Calculated defect formation energy and maximum gap near the Fermi level of oxygen vacancies

For each of 11 oxygen vacancies, the defect formation energy and maximum gap near the Fermi level were calculated using PBEsol as implemented in VASP, and the results are collected in the following table.

| crystal | crystal structure | defect | defect formation energy (eV) | max. gap near the Fermi level (eV) |
|---|---|---|---|---|
| La2O3 | P-3m1 | O vacancy (6-fold site), −1% biaxial strain in the (0001) plane, cell of 29 atoms | 0.6 | 3.03 |
| Sc2AlGaO6 | R3 | O vacancy (site 2 of 2), cell of 39 atoms | 5.5 | 2.65 |
| Li2O | antifluorite | O vacancy, cell of 47 atoms | 1.1 | 2.60 |
| Zr2HfTiO8 | I-4 | O vacancy (3-fold site), cell of 23 atoms | 5.9 | 2.33 |
| VSO5 | P4/n | O vacancy (1-fold site), cell of 27 atoms | 3.1 | 2.08 |
| HfTiO4 | P2_1 | O vacancy (site 4 of 4), cell of 23 atoms | 5.3 | 1.94 |
| PbTiO3 | P2_1/m | O vacancy (1-fold site), cell of 29 atoms | 4.9 | 1.71 |
| HfGe2SnO8 | Cmm2 | O vacancy (site 4 of 4), cell of 23 atoms | 4.1 | 1.33 |
| ScGa2InO6 | P-3m1 | O vacancy (next to 1 Ga and 3 Sc), cell of 29 atoms | 5.4 | 0.78 |
| Na2Sb4O11 | R-3c | O vacancy (site 3 of 3), cell of 33 atoms | 3.2 | 0.78 |
| V2NiTe2O10 | P-1 | O vacancy (next to 1 Te and 2 V), cell of 29 atoms | 3.1 | 0.60 |

The values of maximum gap near the Fermi level span the interval between 0.60 eV, for the O vacancy in V2NiTe2O10, and 3.03 eV, for the O vacancy in La2O3. The data do not reveal any clear connection between the defect formation energy and the maximum gap near the Fermi level. The O vacancy in HfTiO4 and the O vacancy in ScGa2InO6 have almost the same defect formation energy (5.3 eV and 5.4 eV) but clearly different values of maximum gap near the Fermi level (1.94 eV and 0.78 eV).

The defects considered are neutral. Defect energies are given with respect to the pure elements as the reservoirs for added or removed atoms.